Work function and density of states near the Fermi level in a set of films that contain indium

For 8 films that contain indium the calculated work function and density of states near the Fermi level are given below. The calculations used rev-vdW-DF2 and were run in CP2K 2026.2. Before these calculations, all structures were relaxed with PBEsol.

<table>
<tr><th>crystal</th><th>crystal structure</th><th>film</th><th>work function (eV)</th><th>DOS within 0.2 eV of the Fermi level (states/eV per atom)</th></tr>
<tr><td>LaIn3(111)</td><td>–</td><td>8 Å, In at the surface</td><td>3.706</td><td>0.855</td></tr>
<tr><td>Ca2In(010)</td><td>Pnma</td><td>5.3 Å</td><td>2.850</td><td>0.777</td></tr>
<tr><td>Hf2ZnIn4(100)</td><td>–</td><td>10 Å, Zn at the surface</td><td>4.118</td><td>0.771</td></tr>
<tr><td>Hf2In4Tl(100)</td><td>–</td><td>10 Å, Tl at the surface</td><td>4.015</td><td>0.759</td></tr>
<tr><td>Hf2In5(100)</td><td>–</td><td>10 Å, In at the surface</td><td>3.995</td><td>0.755</td></tr>
<tr><td>LaInPb2(111)</td><td>–</td><td>8 Å, Pb at the surface</td><td>3.803</td><td>0.463</td></tr>
<tr><td>InAu3BiSb(100)</td><td>P2_1/m</td><td>14.8 Å</td><td>4.372</td><td>0.401</td></tr>
<tr><td>GaIn3Te4(010)</td><td>P-1</td><td>20.9 Å</td><td>4.230</td><td>0.350</td></tr>
</table>

The largest work function in the table belongs to InAu3BiSb(100) (4.372 eV), the smallest to Ca2In(010) (2.850 eV). There is a tendency for the density of states near the Fermi level to go down as the work function goes up, with some exceptions. Compare Hf2ZnIn4(100) and LaInPb2(111): work function 4.118 eV and 3.803 eV, density of states near the Fermi level 0.771 states/eV per atom and 0.463 states/eV per atom. Here the crystal with the larger work function has the higher density of states near the Fermi level, against the trend.